## Table of calculated mean nearest-neighbour distance and surface energy for films with (001) faces

The following table summarizes the mean nearest-neighbour distance and surface energy calculated for 8 films with (001) faces, where every calculation used PET-OMAD-S in UPET.

| crystal | crystal structure | film | mean nearest-neighbour distance (Å) | surface energy (J/m²) |
|---|---|---|---|---|
| AlGaO3(001) | C2/m | 22.0 Å | 1.8444 | 2.093 |
| NiSi(001) | P2_13 | 11.3 Å | 2.3078 | 0.972 |
| Pt(001) | fcc | 7.8 Å | 2.7181 | 2.056 |
| Au(001) | fcc | 6.1 Å | 2.8545 | 1.227 |
| WMo2(001) | Fmmm | 13.5 Å | 2.6676 | 3.003 |
| NaCl(001) | rock salt | 5.6 Å | 2.7625 | 0.163 |
| Al(001) | fcc | 12.0 Å | 2.8381 | 1.073 |
| PdSi(001) | Pmmn | 15.0 Å | 2.4337 | 1.205 |

Among the crystals in the table, WMo2(001) has the highest surface energy (3.003 J/m²), whereas NaCl(001) has the lowest (0.163 J/m²). In this set of crystals, knowing the surface energy gives little indication of the mean nearest-neighbour distance.